Crystals that contain cadmium compared by volume per atom, formation energy, Young's modulus and band gap

We calculated the volume per atom, formation energy, Young's modulus and band gap for 13 crystals that contain cadmium, using PBEsol in VASP, and collected the results in the table that follows.

```
crystal              volume per atom (Å³)  formation energy (eV/atom)  Young's modulus (GPa)  band gap (eV)
Cs3CdCl5 (I4/mcm)                  34.667                       −1.74                     18          3.554
CsCdP3O6 (R3)                      17.295                       −1.78                     51          3.149
TiCdN2 (I-42d)                     13.691                       −0.76                    125          1.774
Na2CdSe2 (Ibam)                    25.753                       −0.85                     25          1.264
GaCd2AgSe2S2 (Fmm2)                24.453                       −0.52                     49          0.636
Cd4Te2SeS (Cm)                     30.213                       −0.45                     40          0.399
Cd2GeSnAsP3 (P1)                   24.290                       −0.08                     81          0.345
Na2SrCdSb2 (Pmc2_1)                28.774                       −0.61                     39          0.197
Mg2ZnCdO4 (P4/mmm)                 10.662                       −1.92                    210          0.165
Cd6Mo (Fm-3m)                      20.931                        0.15                    104          0.000
Cd2SnSe2S (I4mm)                   22.836                       −0.46                     69          0.000
LaCdHg2 (Heusler)                  24.256                       −0.53                     56          0.000
ZnCdO2 (I4_1/amd)                  11.483                       −1.19                    146          0.000
```

On the whole, the higher the Young's modulus, the smaller the volume per atom, as a rule rather than without fail. Compare Cd2GeSnAsP3 with CsCdP3O6. The Young's modulus is higher for Cd2GeSnAsP3 (81 GPa against 51 GPa), but the volume per atom of Cd2GeSnAsP3 is larger (24.290 Å³ against 17.295 Å³). The 3 crystals that contain oxygen have a mean Young's modulus of 136 GPa, while the others average 61 GPa.